Crystals that contain niobium: bulk modulus and elastic constant C13

Bulk modulus and elastic constant C13, calculated with PET-OMat-S in UPET 0.3.1, for 11 crystals that contain niobium. Values are below.

| crystal | bulk modulus (GPa) | C13 (GPa) |
|---|---|---|
| BaNbMnAs2 (I-4m2) | 56 | 40 |
| TaNbSi2 (P4/mmm) | 145 | 58 |
| Ti2Nb3Ge3 (P6_3/mcm) | 158 | 59 |
| NbAl10Co (R-3) | 101 | 71 |
| NbAl2Ir (I-4m2) | 171 | 126 |
| Ta2NbCo8Mo (P3m1) | 206 | 127 |
| TiNb2CN2 (I4mm) | 273 | 127 |
| TiNb2Cu6Pt (P4mm) | 147 | 136 |
| Ta3NbNi8 (P3m1) | 214 | 154 |
| TiNbAl2Ni4 (P4/mmm) | 172 | 155 |
| TiNb2N3 (P-3m1) | 270 | 235 |

Largest value of elastic constant C13 is for TiNb2N3 (235 GPa). Smallest is for BaNbMnAs2 (40 GPa). Bulk modulus and elastic constant C13 tend to rise together here. There are exceptions. TiNb2CN2 and TiNbAl2Ni4 go against this. Bulk modulus: 273 GPa for TiNb2CN2, 172 GPa for TiNbAl2Ni4. Elastic constant C13: 127 GPa for TiNb2CN2, 155 GPa for TiNbAl2Ni4. So TiNb2CN2 has the higher bulk modulus but the lower elastic constant C13.